## Poisson's ratio, elastic constant C44 and shear modulus of crystals of three elements

This table collects calculated Poisson's ratio, elastic constant C44 and shear modulus for 9 crystals of three elements, obtained with PET-MAD-S 1.6+D3(BJ) in UPET 0.3.1.

| crystal | Poisson's ratio | C44 (GPa) | shear modulus (GPa) |
|---|---|---|---|
| HfSnO4 (P-42_1m) | 0.293 | 105.54 | 105.18 |
| LuSc3N4 (P-43m) | 0.355 | 69.79 | 43.69 |
| Zr3Si3N8 (P-6) | 0.348 | 36.55 | 37.91 |
| LiHgP (half-Heusler) | 0.263 | 41.58 | 33.58 |
| MoPBr (P6_3mc) | 0.248 | 13.18 | 32.68 |
| In4SbAs3 (P-43m) | 0.316 | 30.75 | 22.47 |
| ZrSn3Se8 (P-3m1) | 0.269 | 10.24 | 19.49 |
| In2SeS (P6_3mc) | 0.279 | 9.60 | 16.22 |
| MgPb2Br6 (P-31m) | 0.325 | 21.14 | 13.16 |

Among these crystals, the elastic constant C44 is highest for HfSnO4 (105.54 GPa) and lowest for In2SeS (9.60 GPa). Most crystals with a higher shear modulus also show a higher elastic constant C44. Compared with MgPb2Br6, ZrSn3Se8 goes against the tendency. Its shear modulus is higher (19.49 GPa against 13.16 GPa), but its elastic constant C44 is lower (10.24 GPa against 21.14 GPa).